**Calculated estimated Vickers hardness and minimum optical phonon frequency for crystals of space group Imm2**

Below are estimated Vickers hardness and minimum optical phonon frequency of 14 crystals of space group Imm2. All values come from PET-MAD-S 1.6+D3(BJ) calculations run in UPET.

\begin{tabular}{lrr}
\hline
crystal & estimated Vickers hardness (GPa) & min. optical phonon at Γ (cm⁻¹) \\
\hline
Al2GaIn2Sb5 & 3.64 & 39.2 \\
In3SbAsP & 3.78 & 46.0 \\
Ga2InSb3 & 3.89 & 48.6 \\
In5As3P2 & 3.94 & 44.9 \\
GaIn4As5 & 4.17 & 45.2 \\
In3AsP2 & 4.18 & 59.2 \\
AlGa2Sb2As & 5.08 & 60.0 \\
Al2Ga3Sb3As2 & 5.08 & 55.8 \\
Al4BSb5 & 5.27 & 53.8 \\
Al3SbAsP & 5.57 & 75.2 \\
Al5SbAs3P & 5.75 & 63.0 \\
Ga3SbAsP & 6.08 & 66.8 \\
Al4GaAs5 & 6.09 & 69.5 \\
Al5As3P2 & 6.53 & 79.9 \\
\hline
\end{tabular}

Of all entries, Al5As3P2 has the highest minimum optical phonon frequency at 79.9 cm⁻¹, while Al2GaIn2Sb5 has the lowest at 39.2 cm⁻¹. Crystals with a higher minimum optical phonon frequency mostly have a higher estimated Vickers hardness. The comparison between In3SbAsP and In5As3P2 breaks the pattern. The minimum optical phonon frequency is 46.0 cm⁻¹ for In3SbAsP and 44.9 cm⁻¹ for In5As3P2, but the estimated Vickers hardness of In3SbAsP, 3.78 GPa, is lower than the 3.94 GPa found for In5As3P2. These calculations do not show whether all of these crystals can be made, and some exist only on paper.